## Calculated values of distance to the site's neighbours, change in volume per atom and substitution energy for point defects in crystals that contain barium

Calculations with PBEsol in the unnamed code gave the distance to the site's neighbours, change in volume per atom and substitution energy of 20 point defects in crystals that contain barium, which are listed in the table.

\begin{tabular}{lrrrrr}
\hline
crystal & crystal structure & defect & mean distance to neighbours (Å) & change in volume (\%) & substitution energy (eV) \\
\hline
BaMn2P2 & I4/mmm & C-doped, cell of 25 atoms & 1.91 & -1.6 & 1.9 \\
Ba2LaRuO6 & P-1 & Mn-doped, cell of 40 atoms & 1.92 & -1.1 & -1.5 \\
Ba4Ta2O9 & P6\_3/m & Ti-doped, cell of 30 atoms & 1.84 & -1.0 & 2.2 \\
Ba2ZrHfO6 & P4/mmm & Nb-doped, cell of 40 atoms & 2.03 & -0.8 & 2.8 \\
BaPtSi3 & I4mm & Ir-doped, cell of 25 atoms & 2.41 & -0.3 & 0.4 \\
Ba4LaRu3O12 & C2/m & Mn-doped, cell of 40 atoms & 1.93 & -0.3 & -2.1 \\
BaLa2PdO5 & P4/mbm & Fe-doped, cell of 36 atoms & 1.95 & -0.1 & -0.2 \\
Ba3In2SeO5 & P4/mmm & P-doped, cell of 44 atoms & 3.82 & 0.1 & 3.0 \\
BaCu6As2 & P4/mmm & Ge-doped, cell of 36 atoms & 2.44 & 0.1 & 0.7 \\
BaY2O4 & spinel & Rb-doped, cell of 56 atoms & 2.58 & 0.3 & 4.6 \\
Ba2LaTaO6 & R-3 & N-doped, cell of 30 atoms & 2.05 & 0.5 & 5.4 \\
Ba2Nb5O9 & P4/mmm & F-doped, cell of 32 atoms & 2.21 & 0.6 & 1.3 \\
Ba2TiRuO6 & Fm-3m & Ta-doped, cell of 40 atoms & 1.98 & 1.1 & -0.1 \\
Ba3V2O8 & R-3m & Zr-doped, cell of 26 atoms & 1.95 & 3.0 & 2.1 \\
BaBiO3 & R-3 & P-doped, cell of 30 atoms & 2.57 & 3.4 & 4.7 \\
BaGeB2O6 & R-3 & P-doped, cell of 40 atoms & 1.89 & 3.5 & 6.7 \\
Ba4Zr3O10 & I4/mmm & P-doped, cell of 34 atoms & 2.64 & 3.6 & 5.7 \\
BaRuO3 & P6\_3/mmc & P-doped, cell of 30 atoms & 2.08 & 4.2 & 4.2 \\
Ba2TiNbO6 & P4/mmm & P-doped, cell of 30 atoms & 2.28 & 4.2 & 6.0 \\
BaTiO3 & R3m & Ge-doped, cell of 35 atoms & 2.41 & 5.8 & 9.4 \\
\hline
\end{tabular}

Crystals with a larger change in volume per atom mostly had a higher substitution energy as well. Ta-doped Ba2TiRuO6 (change in volume per atom 1.1 %, substitution energy -0.1 eV) and Nb-doped Ba2ZrHfO6 (change in volume per atom -0.8 %, substitution energy 2.8 eV) did not fit: the crystal with the larger change in volume per atom had the lower substitution energy. The 3 crystals that contain titanium had a mean change in volume per atom of 3.7 %. The others had a mean of 0.8 %. Across the table, the change in volume per atom ranged from -1.6 % for C-doped BaMn2P2 to 5.8 % for Ge-doped BaTiO3.

Only neutral defects were considered, and the pure elements served as the reservoirs for exchanged atoms.